**Table of density and Fermi velocity for crystals of space group R3m**

The table lists the density and Fermi velocity of 7 crystals of space group R3m. All values were calculated with r2SCAN in the unnamed plane-wave code.

```json
[
  {"crystal": "CaSiGe", "density (g/cm³)": 3.4, "mean Fermi velocity (×10⁵ m/s)": 4.160},
  {"crystal": "Ti2CN", "density (g/cm³)": 4.1, "mean Fermi velocity (×10⁵ m/s)": 4.282},
  {"crystal": "SiSn2C", "density (g/cm³)": 5.4, "mean Fermi velocity (×10⁵ m/s)": 3.932},
  {"crystal": "Ti2GaN", "density (g/cm³)": 5.8, "mean Fermi velocity (×10⁵ m/s)": 3.683},
  {"crystal": "InCuO2", "density (g/cm³)": 6.4, "mean Fermi velocity (×10⁵ m/s)": 1.873},
  {"crystal": "TiWN", "density (g/cm³)": 11.3, "mean Fermi velocity (×10⁵ m/s)": 4.086},
  {"crystal": "TaMoCN", "density (g/cm³)": 11.6, "mean Fermi velocity (×10⁵ m/s)": 5.784}
]
```

No clear connection between the density and the Fermi velocity appeared in these data. Averaged over the 4 crystals that contain nitrogen, the density was 8.2 g/cm³. For the remaining crystals the mean was 5.1 g/cm³. The density was highest for TaMoCN and lowest for CaSiGe, with values of 11.6 g/cm³ and 3.4 g/cm³.